Table of electron–phonon coupling constant, volume per atom, phonon-limited resistivity at 300 K and electron mean free path at 300 K for crystals of two elements

Calculations with r2SCAN in the unnamed code were carried out for 16 crystals of two elements, and the resulting electron–phonon coupling constant, volume per atom, phonon-limited resistivity at 300 K and electron mean free path at 300 K are collected below.

| crystal | structure | electron–phonon coupling λ | volume per atom (Å³) | resistivity from phonons at 300 K (μΩ cm) | electron mean free path at 300 K (nm) |
|---|---|---|---|---|---|
| MgAg3 | P6_3/mmc | 0.19 | 17.5 | 3.44 | 30.6 |
| TaMo7 | P4/mmm | 0.27 | 15.9 | 6.95 | 15.8 |
| Al7Cu | Cmmm | 0.41 | 15.3 | 5.18 | 15.4 |
| WMo2 | I4/mmm | 0.36 | 15.7 | 5.84 | 14.0 |
| InCu2 | P4/nmm | 0.40 | 15.5 | 5.35 | 13.9 |
| ScAl | CsCl type | 0.18 | 19.1 | 14.81 | 13.6 |
| ScCu2 | I4/mmm | 0.23 | 14.8 | 12.73 | 11.7 |
| ZrIr3 | Cu3Au type | 0.32 | 15.5 | 9.30 | 11.2 |
| WP | WC type | 0.31 | 14.5 | 10.30 | 10.6 |
| Zr2Si | I4/mcm | 0.23 | 19.4 | 20.47 | 9.9 |
| Ti2Ge | P-62m | 0.23 | 16.2 | 36.42 | 6.8 |
| WB | Cmcm | 0.67 | 10.3 | 13.12 | 6.2 |
| Ti5Cu3 | P4/mmm | 0.53 | 14.9 | 41.55 | 4.8 |
| V2W | I4/mmm | 0.90 | 14.1 | 15.87 | 3.8 |
| Ti3Al | Pmmn | 0.46 | 16.6 | 75.98 | 2.6 |
| Pt5Mo | P-62m | 0.65 | 15.3 | 53.17 | 2.0 |

A larger electron–phonon coupling constant mostly goes with a smaller volume per atom. The tendency does not hold for Ti3Al compared with ScCu2. With electron–phonon coupling constant values of 0.46 and 0.23, their volumes per atom are 16.6 Å³ and 14.8 Å³, so the volume per atom of Ti3Al is larger.